### Survey of crystals of three elements: elastic constant C33, elastic constant C13, elastic constant C11 and elastic constant C12

This table gives calculated elastic constant C33, elastic constant C13, elastic constant C11 and elastic constant C12 for 9 crystals of three elements. The method is MACE-MPA-0, and the program is MACE.

```
crystal	C33 (GPa)	C13 (GPa)	C11 (GPa)	C12 (GPa)
HfNbO4 (P4/mmm)	535.4	135.11	400	290
LuYO3 (P-3m1)	192.3	107.55	265	148
Co2Ni3Si10 (R-3m)	284.3	125.52	272	139
Ni3Cu3Sn2 (R-3m)	230.3	80.35	221	109
LaGeB12 (P4/mmm)	365.5	99.83	365	106
ZnCS3 (R-3c)	71.5	41.62	100	61
TiNbSi4 (I4/mmm)	248.1	122.81	232	60
CaMg4Sc (P-6m2)	63.4	20.20	68	22
TiSiO4 (I-4)	48.2	9.12	47	-20
```

HfNbO4 has the highest elastic constant C12 in the table, 290 GPa, and TiSiO4 has the lowest, at -20 GPa. In general, the elastic constant C11 is higher where the elastic constant C12 is higher, though not in every case. The tendency does not hold for LuYO3 and LaGeB12. The elastic constant C12 of LuYO3 is higher (148 GPa against 106 GPa), but its elastic constant C11 is lower (265 GPa against 365 GPa).